**Table of Fermi velocity and density of states near the Fermi level for crystals that contain molybdenum**

For 9 crystals that contain molybdenum, the Fermi velocity and density of states near the Fermi level were computed with WC using SIESTA 5.4.2, and the results are given in the table. The calculations start from structures previously relaxed with r2SCAN. Values of the mean atomic mass come from the chemical formula alone and are not outputs of the calculations.

| crystal | structure | mean atomic mass (u) | mean Fermi velocity (×10⁵ m/s) | DOS within 0.2 eV of the Fermi level (states/eV per atom) |
|---|---|---|---|---|
| MoSiC2 | R3m | 37 | 3.086 | 0.390 |
| TiMoC2 | R-3m | 42 | 5.187 | 0.337 |
| TiMoCN | R3m | 42 | 5.243 | 0.391 |
| ZrMoCN | R3m | 53 | 4.847 | 0.385 |
| HfMoCN | R3m | 75 | 5.212 | 0.390 |
| NbMo | CsCl type | 94 | 8.518 | 0.577 |
| WMo2 | Fmmm | 125 | 7.261 | 0.587 |
| WMo | P4/nmm | 140 | 5.006 | 0.537 |
| W3Mo | Cu3Au type | 162 | 4.295 | 1.273 |

As a rule, though with some exceptions, the mean atomic mass is higher for crystals whose density of states near the Fermi level is higher. Against this tendency, the mean atomic mass of MoSiC2 is lower than that of TiMoC2, 37 u as opposed to 42 u, even though MoSiC2 has the higher density of states near the Fermi level of the two (0.390 states/eV per atom as opposed to 0.337 states/eV per atom).

Separating the 3 crystals that contain tungsten from the rest gives mean density of states near the Fermi level values of 0.799 states/eV per atom and 0.412 states/eV per atom respectively. At 1.273 states/eV per atom, W3Mo has the highest density of states near the Fermi level in the table, and TiMoC2, at 0.337 states/eV per atom, has the lowest. The density of states near the Fermi level shows no steady trend in the series TiMoCN 0.391 states/eV per atom, ZrMoCN 0.385 states/eV per atom, HfMoCN 0.390 states/eV per atom, in which only one element changes, moving down its group.